Fermi velocities calculated for crystals of three elements

I calculated the Fermi velocities of 13 crystals of three elements with optB88-vdW, using VASP, and collected the results in the following table. All crystals had first been relaxed with PBEsol, and these structures were then used for the calculations. Unlike the other columns, the mean atomic mass did not come from the calculations, since it follows from the formula alone.

\begin{tabular}{lrr}
\hline
crystal & mean Fermi velocity (×10⁵ m/s) & mean atomic mass (u) \\
\hline
TiAlN2 (P-4m2) & 2.98 & 25.72 \\
VAlN2 (P-4m2) & 1.66 & 26.48 \\
CrFeP2 (P-3m1) & 2.24 & 42.45 \\
AlInP2 (P-6m2) & 3.62 & 50.94 \\
ZrNbSi2 (Immm) & 6.06 & 60.08 \\
Li2GaAu (F-43m) & 10.20 & 70.14 \\
AlInAs2 (Amm2) & 6.46 & 72.91 \\
Al2BiP (R-3m) & 9.70 & 73.48 \\
ZrWC2 (P-6m2) & 3.06 & 74.77 \\
CuPd2Sn (P-6m2) & 6.46 & 98.77 \\
CdSnTe2 (R-3m) & 6.41 & 121.58 \\
Cd2AgAu (Pmm2) & 13.54 & 132.41 \\
AgAuHg2 (Pmm2) & 11.26 & 176.50 \\
\hline
\end{tabular}

When the crystals were compared, those with a higher mean atomic mass mostly also had a higher Fermi velocity. An exception to this was CdSnTe2: its mean atomic mass (121.58 u) was higher than that of Li2GaAu (70.14 u), but its Fermi velocity (6.41 ×10⁵ m/s) was lower than that of Li2GaAu (10.20 ×10⁵ m/s). Another exception was ZrWC2 compared with ZrNbSi2. With 74.77 u, ZrWC2 had the higher mean atomic mass (against 60.08 u for ZrNbSi2), yet we obtained a lower Fermi velocity for ZrWC2, 3.06 ×10⁵ m/s against 6.06 ×10⁵ m/s. The 3 crystals that contain gold had a mean Fermi velocity of 11.67 ×10⁵ m/s, while the mean for the remaining crystals was 4.87 ×10⁵ m/s.